# Calculated maximum gap near the Fermi level and defect formation energy for point defects in crystals that contain caesium

Here you will find 7 point defects in crystals that contain caesium together with their maximum gap near the Fermi level and defect formation energy. Every value comes from an LDA calculation run in VASP.

```json
[
  {"crystal": "Cs2YAgF6", "crystal structure": "Fm-3m", "defect": "Y-on-Ag antisite, cell of 40 atoms", "max. gap near the Fermi level (eV)": 2.80, "defect formation energy (eV)": -2.2},
  {"crystal": "CsPb2Br5", "crystal structure": "I4/mcm", "defect": "Br vacancy (4-fold site), cell of 31 atoms", "max. gap near the Fermi level (eV)": 2.44, "defect formation energy (eV)": 3.5},
  {"crystal": "Cs4WSeO6", "crystal structure": "P3", "defect": "Cs vacancy (site 4 of 4), cell of 35 atoms", "max. gap near the Fermi level (eV)": 2.38, "defect formation energy (eV)": 3.3},
  {"crystal": "CsPbBr3", "crystal structure": "I4/mcm", "defect": "Pb vacancy, cell of 29 atoms", "max. gap near the Fermi level (eV)": 2.12, "defect formation energy (eV)": 3.0},
  {"crystal": "Cs2SnCl6", "crystal structure": "Fm-3m", "defect": "H interstitial, cell of 37 atoms", "max. gap near the Fermi level (eV)": 1.81, "defect formation energy (eV)": 0.9},
  {"crystal": "CsKO", "crystal structure": "half-Heusler", "defect": "K vacancy, cell of 47 atoms", "max. gap near the Fermi level (eV)": 1.79, "defect formation energy (eV)": 1.1},
  {"crystal": "CsICl2", "crystal structure": "R-3m", "defect": "Cl-on-I antisite, cell of 32 atoms", "max. gap near the Fermi level (eV)": 1.72, "defect formation energy (eV)": 0.6}
]
```

Knowing the maximum gap near the Fermi level of a crystal here tells you little about its defect formation energy. The defect formation energy spans from -2.2 eV for the Y-on-Ag antisite in Cs2YAgF6 up to 3.5 eV for the Br vacancy in CsPb2Br5.